## Net spin moment per atom, formation energy, volume per atom and maximum zone-centre phonon frequency without LO shift for crystals that contain lead

We calculated the net spin moment per atom, formation energy, volume per atom and maximum zone-centre phonon frequency without LO shift of 7 crystals that contain lead. The method was PBEsol, and the program was the unnamed code. The results are in the table.

```
crystal     structure  net moment per atom (μB)  formation energy (eV/atom)  volume per atom (Å³)  max. phonon at Γ, no LO shift (cm⁻¹)
V3PbO8           Cmmm                      0.18                     -2.0109                  10.8                                   697
Sr2FePbO6        I4/m                      0.33                     -1.8827                  12.8                                   557
TaFePb2O6        I4/m                      0.50                     -1.7888                  12.6                                   787
TiNi4PbO8       F-43m                      0.55                     -1.2158                  10.8                                   638
MnPbO2           Cmcm                      0.76                     -1.1503                  17.2                                   597
TiMnCo4Pb2     P4/nmm                      0.88                      0.0996                  13.9                                   247
FeRu2Pb       Heusler                      1.05                      0.4097                  15.2                                   194
```

Of all the crystals, TaFePb2O6 reached the highest maximum zone-centre phonon frequency without LO shift: 787 cm⁻¹. FeRu2Pb had the lowest maximum zone-centre phonon frequency without LO shift: 194 cm⁻¹. Net spin moment per atom and maximum zone-centre phonon frequency without LO shift tended to move in opposite directions. A larger net spin moment per atom usually came with a lower maximum zone-centre phonon frequency without LO shift. TiNi4PbO8 went against this. Its net spin moment per atom was larger than that of Sr2FePbO6 (0.55 μB against 0.33 μB). Yet its maximum zone-centre phonon frequency without LO shift was higher: 638 cm⁻¹ against 557 cm⁻¹. Whether each crystal can be made was not settled by these calculations. Some are paper crystals only.